The table below gives the effective electron mass and formation energy of 18 crystals of space group Pmm2, calculated with LDA in SIESTA. Unlike the other columns, the mean atomic mass is taken from the formula rather than from the calculations.

```
crystal       electron mass (mₑ)  mean atomic mass (u)  formation energy (eV/atom)
CsRb5Au2Ge8                0.649                    96                       −0.32
Ga2B2PN3                   0.496                    29                       −0.32
Cs3Rb3Au2Ge8               0.603                   102                       −0.33
MgMnTeSe                   1.406                    71                       −0.40
BeCd2HgSe4                 0.068                    94                       −0.45
Mg3AsP                     0.151                    36                       −0.56
CdHg3I8                    0.181                   144                       −0.73
CaMgAsI                    0.200                    67                       −1.03
YScIn2N4                   0.255                    52                       −1.30
YScAlInN4                  0.691                    41                       −1.53
TaSn2SbO6                  0.535                    64                       −1.95
TaPb2BiO6                  0.486                    90                       −1.99
Ca2In2O5                   0.278                    43                       −2.45
ScTaSn2O6                  0.317                    56                       −2.73
BaZrSnPbO6                 0.447                    65                       −2.76
Sr2TaBiO6                  2.215                    66                       −2.82
BaHf2SnO6                  0.894                    71                       −3.41
BaCaHf2O6                  0.587                    63                       −3.83
```

The effective electron mass and the formation energy do not appear to be related in any consistent way here. At 2.215 mₑ, the effective electron mass of Sr2TaBiO6 exceeds that of every other entry, and at 0.068 mₑ, the effective electron mass of BeCd2HgSe4 is below all the rest.

Some of the crystals considered exist only on paper, and calculations of this type give no indication of whether all of them can be made.